## Crystals of two elements: mean nearest-neighbour distance and maximum zone-centre phonon frequency without LO shift

Here are 12 crystals of two elements, each with its mean nearest-neighbour distance and maximum zone-centre phonon frequency without LO shift as calculated with PBE+D3(BJ) in VASP 6.6.1.

```
crystal    structure  mean nearest-neighbour distance (Å)  max. phonon at Γ, no LO shift (cm⁻¹)
BP       zinc blende                                 1.95                                820.98
PtO2       CdI2 type                                 2.04                                559.45
SnO2          P6_3mc                                 2.12                                537.81
Zn2N            R-3m                                 2.12                                330.72
MnS2             P-1                                 2.21                                506.87
AlAs       rock salt                                 2.62                                201.86
GaSb        wurtzite                                 2.65                                221.58
GaAs       rock salt                                 2.66                                130.12
GaAg         WC type                                 2.78                                192.13
LiI        rock salt                                 2.93                                167.78
LaI2          I4/mmm                                 3.34                                125.49
BaI2           P-62m                                 3.53                                110.20
```

The maximum zone-centre phonon frequency without LO shift is highest for BP (820.98 cm⁻¹) and lowest for BaI2 (110.20 cm⁻¹). Where the mean nearest-neighbour distance is larger, the maximum zone-centre phonon frequency without LO shift is usually lower. MnS2 and Zn2N go against this. MnS2 has the larger mean nearest-neighbour distance (2.21 Å against 2.12 Å), yet its maximum zone-centre phonon frequency without LO shift is higher (506.87 cm⁻¹ against 330.72 cm⁻¹). Averaged over the 3 crystals that contain iodine, the maximum zone-centre phonon frequency without LO shift is 134.49 cm⁻¹. For the others it is 389.06 cm⁻¹.